For 10 films that contain carbon, the table gives the mean nearest-neighbour distance and surface energy as calculated with PET-OMat-S in UPET 0.3.1.

```
crystal            crystal structure   film  mean nearest-neighbour distance (Å)  surface energy (J/m²)
WMo2C3(010)                       Cm  7.2 Å                               2.1128                   3.52
HfC(110)                   rock salt  6.6 Å                               2.1652                   3.28
ZrTa2C3(100)                  P2_1/m  5.5 Å                               2.1130                   2.94
Ta2AlC(11-20)                   R-3m  6.2 Å                               2.2797                   2.46
TaNbC2(11-20)                  P-6m2  5.6 Å                               2.0777                   1.86
Si7C(11-20)                      R3m  5.5 Å                               2.1751                   1.03
ZrVC2(110)                    P4/mmm  8.9 Å                               2.1324                   1.03
Si3Ge2SnC2(11-20)               P3m1  9.1 Å                               2.0333                   0.65
Ge2Sn3C(11-20)                  P3m1  4.1 Å                               2.3930                   0.42
Ge3C(11-20)                      R3m  3.7 Å                               2.0257                   0.41
```

The mean nearest-neighbour distance ranges from 2.0257 Å for Ge3C(11-20) to 2.3930 Å for Ge2Sn3C(11-20). Sorting by surface energy does not bring the mean nearest-neighbour distance into any recognisable order for this set.